Computed density of states near the Fermi level and Fermi velocity across crystals that contain gold

For this exercise we computed the density of states near the Fermi level and Fermi velocity of 11 crystals that contain gold with WC, using FLEUR MaX-R8.1, and collected the results in the following table. All calculations start from structures that were relaxed with PBEsol in a previous step. Unlike the other columns, the mean atomic mass was not calculated but simply follows from the formula of each crystal.

| crystal | structure | DOS within 0.2 eV of the Fermi level (states/eV per atom) | mean atomic mass (u) | mean Fermi velocity (×10⁵ m/s) |
|---|---|---|---|---|
| ZnAu | CsCl type | 0.233 | 131.18 | 15.239 |
| Li2AuSn | F-43m | 0.251 | 82.39 | 10.551 |
| InAgAu2 | P-6m2 | 0.286 | 154.16 | 10.382 |
| Cu2AuSn | P-6m2 | 0.414 | 110.69 | 9.579 |
| CdAuSn2 | P-3m1 | 0.347 | 136.70 | 8.570 |
| AgAu2Ge | P-6m2 | 0.444 | 143.61 | 8.221 |
| LuAu | CsCl type | 0.479 | 185.97 | 7.191 |
| ScAlAu2 | Heusler | 0.447 | 116.47 | 7.040 |
| AuPd2Sn | P3m1 | 0.486 | 132.13 | 5.281 |
| Mn2AlAu | Pmmm | 0.804 | 83.46 | 3.094 |
| HoAuSn | half-Heusler | 6.081 | 160.20 | 0.337 |

The density of states near the Fermi level is highest for HoAuSn, at 6.081 states/eV per atom, and lowest for ZnAu, at 0.233 states/eV per atom. There is a general tendency in the table for the Fermi velocity to decrease as the density of states near the Fermi level increases. You can see an exception in Cu2AuSn and CdAuSn2: Cu2AuSn has the higher density of states near the Fermi level of the two, 0.414 states/eV per atom compared with 0.347 states/eV per atom, and still its Fermi velocity (9.579 ×10⁵ m/s) is higher than that of CdAuSn2 (8.570 ×10⁵ m/s).